### Lattice parameters a of crystals of space group R-3m that contain oxygen

This table gives lattice parameters a for 6 crystals of space group R-3m that contain oxygen. The values are not measured. They were calculated with PBE, using the unnamed plane-wave code. Unlike the other columns, the mean atomic mass is fixed by the formula and needs no calculation.

| crystal | mean atomic mass (u) | a (Å) |
|---|---|---|
| CoPdO2 | 49.3 | 2.862 |
| CoPtO2 | 71.5 | 2.854 |
| YOF | 41.3 | 3.820 |
| CuCrO2 | 36.9 | 3.013 |
| RhAgO2 | 60.7 | 3.106 |
| LiAlO2 | 16.5 | 2.826 |

Knowing the mean atomic mass of a crystal in this table does not tell us much about its lattice parameter a. The lattice parameter a is largest for YOF, at 3.820 Å, and smallest for LiAlO2, at 2.826 Å.